Take 7 point defects in crystals that contain oxygen. Their maximum gap near the Fermi level, change in volume per atom and distance to the site's neighbours, as listed below, were obtained from PBEsol calculations in CP2K 2026.2.

| crystal | crystal structure | defect | max. gap near the Fermi level (eV) | change in volume (%) | mean distance to neighbours (Å) |
|---|---|---|---|---|---|
| TiO2 | C2 | 12.5% Al | 3.093 | 0.9 | 1.7621 |
| CaLi2SiO4 | I-42m | Ge-doped, cell of 32 atoms | 4.768 | 1.7 | 1.7782 |
| HfTi3O8 | Cm | 12.5% N | 0.610 | 1.7 | 1.9238 |
| Si3SnO8 | Immm | 8.33% Ga | 2.991 | 1.7 | 1.9663 |
| La2TaNbO8 | C2 | Y-doped, cell of 24 atoms | 3.618 | -2.9 | 2.3956 |
| SrBi2O6 | P-31m | S-doped, cell of 27 atoms | 0.403 | 3.0 | 2.5644 |
| SiGe3O8 | P2/m | 12.5% Cl | 0.380 | 28.0 | 2.5786 |

SiGe3O8 with 12.5% Cl has the largest distance to the site's neighbours here, 2.5786 Å. TiO2 with 12.5% Al has the smallest, 1.7621 Å. Put the distance to the site's neighbours next to the maximum gap near the Fermi level. Where the distance to the site's neighbours is larger, the maximum gap near the Fermi level is mostly smaller. Compare Y-doped La2TaNbO8 with HfTi3O8 with 12.5% N. The distance to the site's neighbours is 2.3956 Å for Y-doped La2TaNbO8 and 1.9238 Å for HfTi3O8 with 12.5% N. The maximum gap near the Fermi level is 3.618 eV for Y-doped La2TaNbO8 and 0.610 eV for HfTi3O8 with 12.5% N. So here the trend breaks, since the maximum gap near the Fermi level of Y-doped La2TaNbO8 is larger.